Calculated values of electron affinity and ionisation energy are tabulated for 16 sheets that contain oxygen. The method is PBEsol and the program GPAW. Structural relaxation had been carried out beforehand with PBE.

```
crystal,electron affinity (eV),ionisation energy (eV)
PbO,2.1,4.617
ZnSnO2,2.6,5.088
Pb4SO3,2.7,4.236
Pb2SO,2.9,4.263
Pb4S3O,3.0,3.962
CdSnO2,3.1,4.566
HfO2,3.4,8.114
Bi2S2O,4.1,5.090
Bi2Te2O,4.5,4.961
Y2Se2O,4.7,4.735
MnPO3,5.4,6.674
CuAuBr2O4,5.5,6.318
CuAuO4F2,5.5,6.642
MoBr2O2,5.6,6.956
IO3,6.2,8.082
MoO3,6.7,8.496
```

Of all the entries, MoO3 has the largest electron affinity, at 6.7 eV. The smallest is that of PbO, at 2.1 eV. Where the electron affinity is larger, the ionisation energy is mostly higher too. CuAuBr2O4 and HfO2 go against this: CuAuBr2O4 has the larger electron affinity (5.5 eV against 3.4 eV), yet its ionisation energy is lower (6.318 eV against 8.114 eV). The 4 crystals that contain lead have a mean electron affinity of 2.7 eV. The others average 4.8 eV.